# Minimum direct gaps for a set of crystals with the zinc-blende structure

For 12 crystals with the zinc-blende structure we tabulate the minimum direct gaps. These are computed results, obtained with HSE06 using PySCF. Note for reference: the atomic positions and cells were relaxed with PBE before these calculations were run. The column of mean atomic masses needs no calculation, since it comes straight from the formula.

| crystal | mean atomic mass (u) | minimum direct gap (eV) |
|---|---|---|
| SiC | 20 | 5.8 |
| BP | 21 | 4.4 |
| AlP | 29 | 4.1 |
| ScN | 29 | 3.6 |
| GaN | 42 | 2.6 |
| BAs | 43 | 4.1 |
| ZnS | 49 | 2.9 |
| ZrC | 52 | 0.9 |
| SnC | 65 | 2.4 |
| BSb | 66 | 3.7 |
| CuI | 95 | 2.1 |
| CdSe | 96 | 1.1 |

There is a tendency, rather than a strict rule, for a higher mean atomic mass to accompany a smaller minimum direct gap. The trend does not hold for BSb and GaN. Although the mean atomic mass of BSb is higher (66 u against 42 u), its minimum direct gap of 3.7 eV is larger than the 2.6 eV of GaN. The largest minimum direct gap in the table belongs to SiC, at 5.8 eV, and the smallest to ZrC, at 0.9 eV. Averaged over the 3 crystals that contain boron, the minimum direct gap is 4.1 eV. For the remaining crystals it is 2.8 eV. Down the group, the minimum direct gap falls steadily: BP 4.4 eV, BAs 4.1 eV, BSb 3.7 eV.